**Calculated minimum direct gaps of crystals that contain silver**

For 16 crystals that contain silver, we calculated minimum direct gaps with HSE06@PBE, using GPAW. The results are given in the following table. The crystal structures used here had been relaxed beforehand with PBEsol. Only the mean atomic mass is not a calculated quantity here. It is fixed by the formula.

```json
[
  {"crystal": "Cs5AgTe3", "structure": "P-62m", "mean atomic mass (u)": 128.4, "minimum direct gap (eV)": 1.97},
  {"crystal": "Ag2Se", "structure": "Cmcm", "mean atomic mass (u)": 98.2, "minimum direct gap (eV)": 1.29},
  {"crystal": "Zn2InAgSe4", "structure": "I-42m", "mean atomic mass (u)": 83.7, "minimum direct gap (eV)": 1.42},
  {"crystal": "Cs4AgRhC4", "structure": "P-3m1", "mean atomic mass (u)": 79.0, "minimum direct gap (eV)": 1.76},
  {"crystal": "K5AgTe3", "structure": "P-62m", "mean atomic mass (u)": 76.2, "minimum direct gap (eV)": 1.89},
  {"crystal": "NaAgBr2", "structure": "P4/mmm", "mean atomic mass (u)": 72.7, "minimum direct gap (eV)": 3.82},
  {"crystal": "YAgS2", "structure": "R-3m", "mean atomic mass (u)": 65.2, "minimum direct gap (eV)": 3.36},
  {"crystal": "Ag3PO3", "structure": "R3c", "mean atomic mass (u)": 57.5, "minimum direct gap (eV)": 2.39},
  {"crystal": "KAgCl2", "structure": "Cm", "mean atomic mass (u)": 54.5, "minimum direct gap (eV)": 3.55},
  {"crystal": "AgNbO3", "structure": "C2/m", "mean atomic mass (u)": 49.8, "minimum direct gap (eV)": 2.90},
  {"crystal": "AlGaAg6F12", "structure": "R-3m", "mean atomic mass (u)": 48.6, "minimum direct gap (eV)": 2.52},
  {"crystal": "LiAgCl2", "structure": "R-3m", "mean atomic mass (u)": 46.4, "minimum direct gap (eV)": 4.58},
  {"crystal": "NaAgF2", "structure": "P4/mmm", "mean atomic mass (u)": 42.2, "minimum direct gap (eV)": 4.05},
  {"crystal": "AgPN2", "structure": "I-42d", "mean atomic mass (u)": 41.7, "minimum direct gap (eV)": 4.25},
  {"crystal": "KNa2AgO2", "structure": "I4mm", "mean atomic mass (u)": 37.5, "minimum direct gap (eV)": 3.79},
  {"crystal": "AgNO3", "structure": "R-3c", "mean atomic mass (u)": 34.0, "minimum direct gap (eV)": 3.30}
]
```

There is a general tendency for the mean atomic mass to be lower in crystals whose minimum direct gap is larger. Not every pair follows the rule. For NaAgBr2 the minimum direct gap is 3.82 eV and for AlGaAg6F12 it is 2.52 eV, yet the mean atomic mass of NaAgBr2 (72.7 u) is higher than that of AlGaAg6F12 (48.6 u). Of all entries, Ag2Se shows the smallest minimum direct gap, 1.29 eV, and LiAgCl2 the largest, 4.58 eV. The mean minimum direct gap is 2.71 eV for the crystals outside the group of 3 that contain sodium, and 3.89 eV within that group.